Computed density, volume per atom and minimum direct gap for crystals of space group R-3m

The table lists the density, volume per atom and minimum direct gap of 13 crystals of space group R-3m, which we calculate with PBE+D3 in SIESTA 5.4.2.

| crystal | density (g/cm³) | volume per atom (Å³) | minimum direct gap (eV) |
|---|---|---|---|
| LiAlO2 | 3.376 | 8.11 | 6.44 |
| K4CdP2 | 2.196 | 35.73 | 1.04 |
| LiAgF2 | 5.151 | 12.31 | 2.96 |
| Bi2SeO2 | 8.479 | 20.72 | 1.45 |
| MgZnO2 | 5.201 | 9.71 | 2.90 |
| CdI2 | 5.574 | 36.36 | 2.22 |
| K4ZnP2 | 1.978 | 34.02 | 1.12 |
| NaLaO2 | 4.974 | 16.18 | 4.38 |
| B6Sb | 4.218 | 10.50 | 2.50 |
| Sb2S3 | 4.587 | 24.59 | 0.21 |
| NaBiS2 | 5.067 | 24.26 | 1.61 |
| InCuO2 | 6.122 | 14.26 | 0.52 |
| B6P | 2.554 | 8.90 | 2.47 |

Bi2SeO2 has the highest density in the table (8.479 g/cm³), and K4ZnP2 has the lowest density (1.978 g/cm³). Across the table, the density does not follow the minimum direct gap in any clear way. Separating the 3 crystals that contain phosphorus from the rest gives mean values of density of 2.243 g/cm³ and 5.275 g/cm³, respectively.